This table collects 11 crystals that contain molybdenum together with their mean nearest-neighbour distance and density. The values come from calculations with r2SCAN+D3(BJ)-ATM, run in the unnamed code.

```
crystal     structure  mean nearest-neighbour distance (Å)  density (g/cm³)
NbMoS4          P-6m2                               2.4379            4.647
NaMoSO            R3m                               2.2733            5.150
ReMoS4             Pm                               2.3795            6.321
NbMoSe4          Pmma                               2.5479            6.497
Ti3Mo3C2N4      P-3m1                               2.1571            7.012
WMoSe2S2        P-6m2                               2.4662            7.146
MoO2         fluorite                               2.1284            7.156
WMoSe4           Pmmn                               2.5265            7.926
W2MoSi6          C222                               2.5504            8.832
MoN            P6_3mc                               2.1389            9.146
MoN          P6_3/mmc                               2.1524            9.193
```

Knowing the density of a crystal here does not tell you much about its mean nearest-neighbour distance. These results don't tell us which crystals can be made in practice. Some of the crystals here exist only on paper.